**Crystals that contain sodium: calculated density and minimum direct gap**

For 11 crystals that contain sodium, the table reports density and minimum direct gap as obtained from calculations with r2SCAN. These calculations were carried out in VASP 6.6.1. Unlike the other columns, the mean atomic mass comes from the formula alone.

| crystal | density (g/cm³) | mean atomic mass (u) | minimum direct gap (eV) |
|---|---|---|---|
| Na4SnO3 (Cc) | 3.258 | 32.33 | 2.286 |
| Na3As (P6_3/mmc) | 2.443 | 35.97 | 0.723 |
| NaBiO3 (R3c) | 7.036 | 55.99 | 0.783 |
| NaBeBi (P6_3/mmc) | 5.413 | 80.33 | 1.240 |
| NaRhO2 (R-3m) | 6.105 | 39.47 | 1.831 |
| Na3BrCl2 (P-6m2) | 2.601 | 36.63 | 4.698 |
| Na2SiO3 (Cmc2_1) | 2.661 | 20.34 | 4.960 |
| NaLaSn2O6 (Fm-3m) | 6.275 | 49.53 | 2.498 |
| NaAsBrN (R3m) | 4.627 | 47.96 | 1.737 |
| NaLaSi2O6 (P4/mmm) | 5.468 | 31.41 | 4.810 |
| Na5Cd2As3 (I4/mmm) | 4.014 | 56.45 | 0.564 |

At 4.960 eV, the minimum direct gap of Na2SiO3 is the largest in the set. At 0.564 eV, that of Na5Cd2As3 is the smallest. In most cases, a higher mean atomic mass goes with a smaller minimum direct gap. NaLaSn2O6 runs against this tendency when compared with Na3As. Its mean atomic mass is higher, with 49.53 u as opposed to 35.97 u. Its minimum direct gap, however, is larger, with 2.498 eV as opposed to 0.723 eV. The mean atomic mass is almost identical for Na3As (35.97 u) and Na3BrCl2 (36.63 u). The minimum direct gap, by contrast, is 0.723 eV for Na3As and 4.698 eV for Na3BrCl2. The mean minimum direct gap is 1.008 eV over the 3 crystals that contain arsenic. Over all other crystals it is 2.888 eV.